**Ionisation energy, electron affinity, surface energy and minimum direct gap of films with (100) faces**

The table gives calculated values of the ionisation energy, electron affinity, surface energy and minimum direct gap for 9 films with (100) faces. The calculations were done in VASP with r2SCAN.

```
crystal,crystal structure,film,ionisation energy (eV),electron affinity (eV),surface energy (J/m²),minimum direct gap (eV)
PbSbS2Br(100),C2/m,13.7 Å,5.56,4.368,0.14,1.2
MgCd2S3(100),Pmn2_1,8.2 Å,6.45,3.823,0.52,2.6
Ag2HgGeSe4(100),I-42m,8.8 Å,5.82,5.169,0.44,0.7
RbO(100),Immm,10.4 Å,2.13,0.657,0.46,1.5
Ba2SnPbO6(100),I4/m,8.9 Å,6.12,5.280,1.09,1.0
GaIn4Sb5(100),I-4m2,4.6 Å,4.98,4.000,0.39,1.0
Sr2TaGaO6(100),I4/m,5.5 Å,5.11,1.199,1.17,4.1
Ga2In3As5(100),Imm2,6.3 Å,5.21,4.481,0.65,0.9
LaHS(100),P4/nmm,8.1 Å,4.34,2.671,0.99,1.7
```

The minimum direct gap and the electron affinity tend to move in opposite directions, so a larger minimum direct gap usually comes with a smaller electron affinity. MgCd2S3(100) departs from this tendency: its minimum direct gap is larger than that of RbO(100) (2.6 eV against 1.5 eV), yet its electron affinity is larger (3.823 eV against 0.657 eV).